### Transverse speed of sound, maximum zone-centre phonon frequency without LO shift and elastic constant C11 of crystals that contain oxygen

8 crystals that contain oxygen. Columns: transverse speed of sound, maximum zone-centre phonon frequency without LO shift and elastic constant C11. Values calculated with PBEsol, run in VASP 6.6.1.

<table>
<tr><th>crystal</th><th>structure</th><th>transverse speed of sound (km/s)</th><th>max. phonon at Γ, no LO shift (cm⁻¹)</th><th>C11 (GPa)</th></tr>
<tr><td>BeSeO4</td><td>I-4</td><td>2.8</td><td>866</td><td>68.30</td></tr>
<tr><td>KLaTi2O6</td><td>P4/mmm</td><td>4.5</td><td>736</td><td>333.44</td></tr>
<tr><td>Al2O3</td><td>R-3</td><td>5.9</td><td>727</td><td>461.51</td></tr>
<tr><td>CuBiO2</td><td>R-3m</td><td>1.6</td><td>622</td><td>135.35</td></tr>
<tr><td>MgZn8CdO10</td><td>P3m1</td><td>2.6</td><td>612</td><td>189.83</td></tr>
<tr><td>YScO3</td><td>R-3</td><td>3.9</td><td>611</td><td>287.45</td></tr>
<tr><td>NbO</td><td>Pm-3m</td><td>4.7</td><td>511</td><td>588.80</td></tr>
<tr><td>Bi2SO2</td><td>P-3m1</td><td>2.2</td><td>376</td><td>153.48</td></tr>
</table>

In most rows a higher elastic constant C11 goes with a higher transverse speed of sound. Bi2SO2 vs BeSeO4: the elastic constant C11 of Bi2SO2 is higher (153.48 GPa vs 68.30 GPa), its transverse speed of sound lower (2.2 km/s vs 2.8 km/s). Contrary to the trend.